Exercise: volume per atom and density of states near the Fermi level for a set of crystals of three elements

The table below lists the volume per atom and density of states near the Fermi level of 14 crystals of three elements, all calculated with r2SCAN in the unnamed plane-wave code.

\begin{tabular}{lrrr}
\hline
crystal & structure & volume per atom (Å³) & DOS within 0.2 eV of the Fermi level (states/eV per atom) \\
\hline
NaAlSi & P4/nmm & 20.622 & 0.1 \\
BSbN2 & R3m & 10.647 & 0.2 \\
In2Cu2Au & P3m1 & 17.825 & 0.2 \\
NbMoN2 & P3m1 & 10.403 & 0.3 \\
Ga2PN & P4/mmm & 13.323 & 0.4 \\
NbSi3N4 & Pm-3m & 10.021 & 0.4 \\
YRh2Ge2 & I4/mmm & 17.394 & 0.5 \\
AgPtW2 & Pmm2 & 15.657 & 0.5 \\
Ta2AgSb3 & P-4m2 & 20.842 & 0.5 \\
Fe2SiGe & P2\_1 & 11.700 & 0.6 \\
Ta3WMo2 & P4/mmm & 16.686 & 0.7 \\
Cu2PS4 & I-42m & 19.390 & 0.9 \\
LiTaF3 & P6\_3/mmc & 17.189 & 1.0 \\
TiTaNb2 & P4mm & 17.758 & 1.5 \\
\hline
\end{tabular}

Of all the crystals listed, Ta2AgSb3 has the largest volume per atom (20.842 Å³) and NbSi3N4 the smallest (10.021 Å³). Setting the volume per atom against the density of states near the Fermi level, we find no consistent pattern in these crystals.